The table lists maximum gap near the Fermi level and defect formation energy for 8 point defects in crystals that contain sulfur, calculated with PBE in CP2K.

| crystal | crystal structure | defect | max. gap near the Fermi level (eV) | defect formation energy (eV) |
|---|---|---|---|---|
| Cd4TeSe2S | Pm | Te-on-Se antisite (site 1 of 2), cell of 32 atoms | 0.275 | 0.524 |
| Zn2Cd3SeS4 | R3m | S vacancy (site 3 of 4), cell of 29 atoms | 1.043 | 3.219 |
| TaCu3S4 | P-43m | S interstitial, cell of 33 atoms | 1.440 | 1.409 |
| Zn4TeSeS2 | R3m | Se vacancy, cell of 31 atoms | 0.480 | 3.336 |
| SnS2 | – | S-on-Sn antisite, sheet, cell of 36 atoms | 1.445 | 3.086 |
| LiPS3 | C2/m | S-on-Li antisite, cell of 30 atoms | 1.484 | 4.214 |
| Cd3SeS2 | P3m1 | Cd interstitial, cell of 25 atoms | 0.309 | 2.384 |
| Zn5TeSeS3 | R3m | Se-on-S antisite (site 3 of 3), cell of 30 atoms | 0.264 | 0.222 |

Maximum gap near the Fermi level ranges from 0.264 eV for the Se-on-S antisite in Zn5TeSeS3 to 1.484 eV for the S-on-Li antisite in LiPS3. A larger maximum gap near the Fermi level generally goes with a higher defect formation energy, though not in every case. The S interstitial in TaCu3S4 and the Se vacancy in Zn4TeSeS2 break the pattern. Maximum gap near the Fermi level: 1.440 eV for the S interstitial in TaCu3S4, 0.480 eV for the Se vacancy in Zn4TeSeS2. Defect formation energy: 1.409 eV for the S interstitial in TaCu3S4, 3.336 eV for the Se vacancy in Zn4TeSeS2, so the defect formation energy of the S interstitial in TaCu3S4 is lower. With maximum gap near the Fermi level of 1.440 eV and 1.445 eV, the S interstitial in TaCu3S4 and the S-on-Sn antisite in SnS2 are near twins in that respect. In defect formation energy they differ: 1.409 eV and 3.086 eV. Defects here carry no charge. Energies are given for atoms exchanged with the pure elements.